Crystals of space group P-3m1 that contain aluminium: lattice parameter a and density of states near the Fermi level

Here the lattice parameter a and density of states near the Fermi level of 8 crystals of space group P-3m1 that contain aluminium are shown. Each value was calculated in Quantum ESPRESSO, with LDA as the method.

```
crystal,a (Å),DOS within 0.2 eV of the Fermi level (states/eV per atom)
TaAl,2.874,0.602
TiAl,2.896,0.737
Al2PN,2.951,0.289
Ti4Al2CN,2.983,0.436
Hf4Al2CN,3.188,0.346
Zr4Al2CN,3.244,0.370
Al3Ni2,3.960,0.256
Al3Cu2,4.048,0.239
```

When the crystals are compared in pairs, the one with the higher density of states near the Fermi level usually has the smaller lattice parameter a. Not all crystals follow the trend, as Zr4Al2CN and Al2PN show. The density of states near the Fermi level is higher for Zr4Al2CN (0.370 states/eV per atom versus 0.289 states/eV per atom), but the lattice parameter a of Zr4Al2CN, 3.244 Å, is larger than that of Al2PN, 2.951 Å.

A single element is replaced by the next one down its group in the series Ti4Al2CN 2.983 Å, Zr4Al2CN 3.244 Å, Hf4Al2CN 3.188 Å. Here the lattice parameter a does not change in one direction throughout. For Al3Cu2, the lattice parameter a is largest in the table, at 4.048 Å. For TaAl, it is smallest, at 2.874 Å.